### Crystals of three elements: density, volume per atom and formation energy

For 15 crystals of three elements, density, volume per atom and formation energy were calculated with PET-MAD-S 1.6 using UPET. The results are tabulated below.

```
crystal   structure  density (g/cm³)  volume per atom (Å³)  formation energy (eV/atom)
Cd2PI          P3m1            4.983                 31.88                      −0.383
Sn3Te2Se       C2/m            6.198                 30.82                      −0.319
K2Na3Br5     I4/mmm            2.983                 30.44                      −1.953
In2TeS         Fmmm            5.389                 29.99                      −0.471
LiInTe2      I4/mcm            5.283                 29.62                      −0.635
AlSbP2           Cm            3.512                 24.91                      −0.171
MgPbSe2        R-3m            6.497                 24.89                      −1.044
Hg2TeS         R-3m            9.409                 24.75                      −0.042
Ga2InAs3       Imm2            5.388                 24.60                      −0.412
ZrTi3Si4       Pmmm            4.674                 15.42                      −0.512
YAlN2         P-4m2            4.271                 13.99                      −1.452
Ga6PN5         P3m1            5.710                 12.59                      −0.511
HfTiC2       P4/nmm            9.087                 11.44                      −1.047
AlBN2          P3m1            3.329                  8.21                      −1.112
B3AsN2        I-4m2            4.659                  8.04                      −0.311
```

Cd2PI has the largest volume per atom in the table, 31.88 Å³. The smallest volume per atom, 8.04 Å³, belongs to B3AsN2. Across these crystals, the volume per atom gives no clear indication of the formation energy. The 4 crystals that contain nitrogen have a mean volume per atom of 10.71 Å³, the others one of 25.34 Å³.